# Results for point defects in crystals that contain oxygen: maximum shift of a host atom, gap between filled and empty levels and maximum atomic spin moment

Calculations with PBE in VASP provided the maximum shift of a host atom, gap between filled and empty levels and maximum atomic spin moment of 15 point defects in crystals that contain oxygen, which are listed in the table below.

\begin{tabular}{lrrrrr}
\hline
crystal & crystal structure & defect & max. shift of a host atom (Å) & gap between filled and empty levels (eV) & max. spin moment of an atom (μB) \\
\hline
MnCr2O4 & spinel & Mn vacancy, cell of 27 atoms & 0.125 & 0.00 & 4.26 \\
ZrTi2Pb3O9 & Pmm2 & Zr-on-Pb antisite (site 1 of 2), cell of 30 atoms & 0.745 & 0.00 & 0.35 \\
SrZrNb2O8 & C2 & Zr-on-Nb antisite (site 1 of 2), cell of 24 atoms & 0.153 & 0.00 & 0.14 \\
MgZnSn2O6 & R3 & Zn vacancy, cell of 39 atoms & 0.182 & 0.00 & 0.25 \\
HfTiO4 & Pmma & Hf vacancy, cell of 23 atoms & 1.513 & 0.09 & 0.39 \\
YTaO4 & P2/c & Ta interstitial, cell of 25 atoms & 0.290 & 0.13 & 0.36 \\
LuAl3O6 & R3 & Lu vacancy, cell of 39 atoms & 0.237 & 0.00 & 0.40 \\
KNbO3 & R3m & Nb vacancy, cell of 34 atoms & 0.527 & 0.00 & 0.69 \\
LiMgVO4 & Cmcm & Mg-on-Li antisite, cell of 28 atoms & 0.117 & 0.07 & 0.71 \\
MgAlGaO4 & Imma & Ga vacancy, cell of 27 atoms & 0.190 & 0.00 & 0.37 \\
LiTaO3 & R3c & Li vacancy, cell of 39 atoms & 0.148 & 0.00 & 0.11 \\
MgZnO2 & R-3m & Mg vacancy, cell of 27 atoms & 0.191 & 0.00 & 0.16 \\
ScIn3O6 & R3 & In vacancy (site 1 of 3), cell of 29 atoms & 0.319 & 0.00 & 0.45 \\
Co3O4 & Fd-3m & B interstitial, cell of 29 atoms & 0.840 & 0.00 & 2.24 \\
ZrHfSi2O8 & I-4m2 & Si vacancy (site 1 of 2), cell of 35 atoms & 0.111 & 0.00 & 0.70 \\
\hline
\end{tabular}

The values in the table reveal no clear connection between gap between filled and empty levels and maximum shift of a host atom. Of all entries, the Hf vacancy in HfTiO4 shows the largest maximum shift of a host atom and the Si vacancy in ZrHfSi2O8 the smallest, with values of 1.513 Å and 0.111 Å.